The table below lists the formation energy, Fermi velocity, density and mean nearest-neighbour distance of 7 crystals that contain tin, which we calculate with LDA in SIESTA.

| crystal | formation energy (eV/atom) | mean Fermi velocity (×10⁵ m/s) | density (g/cm³) | mean nearest-neighbour distance (Å) |
|---|---|---|---|---|
| CoSnSb2 (R3m) | 0.3357 | 4.021 | 6.5 | 2.517 |
| PdSnSb2 (R3m) | 0.0588 | 7.044 | 6.5 | 2.644 |
| NbGeSnC (R3m) | 0.4082 | 6.724 | 6.6 | 2.252 |
| LiMgPtSn (F-43m) | -0.6968 | 9.907 | 8.8 | 2.764 |
| CuAuSn2 (P-3m1) | -0.0786 | 11.713 | 10.5 | 2.643 |
| Mn2WSn (Heusler) | 0.1371 | 2.900 | 12.8 | 2.592 |
| NiPt2Sn (P4/mmm) | -0.3333 | 2.404 | 16.0 | 2.749 |

The table shows a tendency for formation energy to fall where mean nearest-neighbour distance rises. The tendency does not hold for PdSnSb2 and CuAuSn2. With 2.644 Å against 2.643 Å, PdSnSb2 has the larger mean nearest-neighbour distance, yet its formation energy (0.0588 eV/atom) is higher than that of CuAuSn2 (-0.0786 eV/atom). The formation energy ranges from -0.6968 eV/atom for LiMgPtSn to 0.4082 eV/atom for NbGeSnC.